For 9 crystals of space group I-42m, we collect here the effective hole mass, effective electron mass, density and lattice parameter a as obtained from HISS calculations carried out in the unnamed plane-wave code.

```
crystal,hole mass (mₑ),electron mass (mₑ),density (g/cm³),a (Å)
Zn2AlAuTe4,0.321,0.12,6.18,6.1725
Cu2HgSiSe4,0.314,0.14,6.20,5.7141
Zn2AlAgTe4,0.355,0.14,5.46,6.2236
Mg2AlAgSe4,1.454,0.20,4.09,5.9874
MgAg2SiSe4,0.823,0.19,4.82,5.7618
Mg2GaAgTe4,0.435,0.17,4.77,6.4208
Cu2HgSiS4,0.529,0.24,5.21,5.4411
MgCu2SiSe4,0.461,0.19,4.67,5.6836
NaZn2AlTe4,0.389,0.16,4.62,6.4247
```

Of all entries, Cu2HgSiSe4 shows the highest density and Mg2AlAgSe4 the lowest. The density and the effective hole mass broadly move in opposite directions: where the density is higher, the effective hole mass is usually smaller. Not every pair follows this pattern. Although MgAg2SiSe4 has a higher density than NaZn2AlTe4, 4.82 g/cm³ versus 4.62 g/cm³, its effective hole mass of 0.823 mₑ is larger than that of NaZn2AlTe4, which is 0.389 mₑ.